Crystals of two elements: minimum direct gaps

The table lists the minimum direct gaps of 9 crystals of two elements, calculated with revPBE in PySCF. The structures used here are those relaxed with PBEsol. The column of mean atomic mass is derived from the formula and is not a result of the calculations.

| crystal | structure | mean atomic mass (u) | minimum direct gap (eV) |
|---|---|---|---|
| SiO2 | P4_12_12 | 20.0 | 7.0 |
| SiO2 | I4_1/amd | 20.0 | 6.7 |
| ZrO2 | fluorite | 41.1 | 4.0 |
| ZnS | zinc blende | 48.7 | 2.3 |
| AlAs | zinc blende | 51.0 | 2.0 |
| BaS2 | Cmcm | 67.2 | 1.9 |
| CdP2 | I4_122 | 58.1 | 1.7 |
| ZnTe | wurtzite | 96.5 | 1.4 |
| CdTe | zinc blende | 120.0 | 1.0 |

The minimum direct gap tends to fall as the mean atomic mass rises. Compare BaS2 with CdP2: the mean atomic mass is 67.2 u and 58.1 u, so BaS2 has the higher mean atomic mass. The minimum direct gap of BaS2 (1.9 eV) is nevertheless larger than that of CdP2 (1.7 eV). Of the crystals in the table, 3 contain oxygen. Their mean minimum direct gap is 5.9 eV, against 1.7 eV for the remaining ones.